The distance to the site's neighbours and change in volume per atom listed here for 10 point defects in crystals that contain cadmium are calculated values. We obtained them with r2SCAN+D4 in the unnamed code.

| crystal | crystal structure | defect | mean distance to neighbours (Å) | change in volume (%) |
|---|---|---|---|---|
| CdSe | rock salt | In-doped, cell of 54 atoms | 2.7877 | 0.165 |
| CdCuAgSiTe4 | I-4 | Au-doped, cell of 40 atoms | 2.7425 | -0.947 |
| Zn5CdTe3Se3 | P3m1 | Br-doped, cell of 36 atoms | 2.7424 | 2.204 |
| Zn3CdTe4 | Pm | 16.7% Al | 2.6948 | 1.552 |
| MgZnCd2S4 | Pm | 12.5% Cl | 2.6308 | 1.940 |
| CdP2 | Pna2_1 | Al-doped, cell of 24 atoms | 2.4108 | -1.756 |
| CdHgS2 | R3m | Li-doped, cell of 28 atoms | 2.4095 | -2.111 |
| ZnCdSi2P4 | I-4 | Ga-doped, cell of 40 atoms | 2.3926 | -0.026 |
| CdCN2 | R-3m | 25% Ga | 2.2359 | -4.210 |
| CdHClO | P6_3mc | F-doped, cell of 32 atoms | 1.0006 | 3.074 |

Sorting by distance to the site's neighbours does not put the crystals in any recognisable order of change in volume per atom. The distance to the site's neighbours is almost the same for Au-doped CdCuAgSiTe4 (2.7425 Å) and Br-doped Zn5CdTe3Se3 (2.7424 Å), yet the change in volume per atom differs clearly, -0.947 % against 2.204 %. In-doped CdSe has the largest distance to the site's neighbours in the table, at 2.7877 Å. The smallest distance to the site's neighbours belongs to F-doped CdHClO, at 1.0006 Å.